# Table of mean nearest-neighbour distance, minimum direct gap and effective electron mass, crystals of space group I-4

Calculated values (PBEsol, VASP) of the mean nearest-neighbour distance, minimum direct gap and effective electron mass are tabulated for 9 crystals of space group I-4.

| crystal | mean nearest-neighbour distance (Å) | minimum direct gap (eV) | electron mass (mₑ) |
|---|---|---|---|
| BAsO4 | 1.513 | 4.843 | 0.7 |
| In2HgSe4 | 2.615 | 0.510 | 0.1 |
| NbInS4 | 2.311 | 1.229 | 0.5 |
| Si5SnN8 | 1.757 | 3.419 | 0.4 |
| ScHf2TaO8 | 2.001 | 3.957 | 1.7 |
| LiSiBS4 | 2.026 | 2.915 | 0.5 |
| LaYScAlO6 | 2.006 | 3.500 | 0.8 |
| YGa2InN4 | 2.021 | 1.585 | 0.2 |
| BaCdW2O8 | 1.924 | 2.733 | 0.8 |

Where the mean nearest-neighbour distance is larger, the minimum direct gap is mostly smaller. Against the tendency, the minimum direct gap of ScHf2TaO8 is larger than that of Si5SnN8 (3.957 eV against 3.419 eV), although ScHf2TaO8 has the larger mean nearest-neighbour distance (2.001 Å against 1.757 Å).